Below are 17 crystals of space group R3m. Their band gaps were calculated using rSCAN as implemented in GPAW 26.7.0. The crystal structures had been relaxed beforehand with r2SCAN. The mean atomic mass column is derived from the formula and is not a result of the runs. Some of these crystals exist only on paper, and calculations of this sort do not show which of them can be made.

```json
[
  {"crystal": "Lu3AsSe3", "band gap (eV)": 0.96, "mean atomic mass (u)": 119.5},
  {"crystal": "ZnHgTeSe", "band gap (eV)": 0.20, "mean atomic mass (u)": 118.1},
  {"crystal": "Tl3AsS3", "band gap (eV)": 1.30, "mean atomic mass (u)": 112.0},
  {"crystal": "CsKGe2I6", "band gap (eV)": 1.18, "mean atomic mass (u)": 107.9},
  {"crystal": "Cd2TeSe", "band gap (eV)": 0.59, "mean atomic mass (u)": 107.8},
  {"crystal": "TaWSiC", "band gap (eV)": 0.00, "mean atomic mass (u)": 101.2},
  {"crystal": "KGeI3", "band gap (eV)": 1.27, "mean atomic mass (u)": 98.5},
  {"crystal": "CoNiPt2Si2", "band gap (eV)": 0.00, "mean atomic mass (u)": 94.0},
  {"crystal": "AlCu2Pt", "band gap (eV)": 0.00, "mean atomic mass (u)": 87.3},
  {"crystal": "TaCu3Se3S", "band gap (eV)": 1.80, "mean atomic mass (u)": 80.1},
  {"crystal": "NbWSiC", "band gap (eV)": 0.00, "mean atomic mass (u)": 79.2},
  {"crystal": "KNbSe3", "band gap (eV)": 0.31, "mean atomic mass (u)": 73.8},
  {"crystal": "TiWSiC", "band gap (eV)": 0.00, "mean atomic mass (u)": 68.0},
  {"crystal": "AlCu2Ag", "band gap (eV)": 0.00, "mean atomic mass (u)": 65.5},
  {"crystal": "ZrTiPb2O6", "band gap (eV)": 2.92, "mean atomic mass (u)": 64.9},
  {"crystal": "AlCuS2", "band gap (eV)": 0.19, "mean atomic mass (u)": 38.7},
  {"crystal": "KBrO3", "band gap (eV)": 4.06, "mean atomic mass (u)": 33.4}
]
```

AlCu2Ag and ZrTiPb2O6 are close in mean atomic mass, 65.5 u against 64.9 u, but not in band gap, 0.00 eV against 2.92 eV. Across these crystals, the band gap shows no clear trend with the mean atomic mass. The 4 crystals that contain silicon have a mean band gap of 0.00 eV, against 1.14 eV for the rest.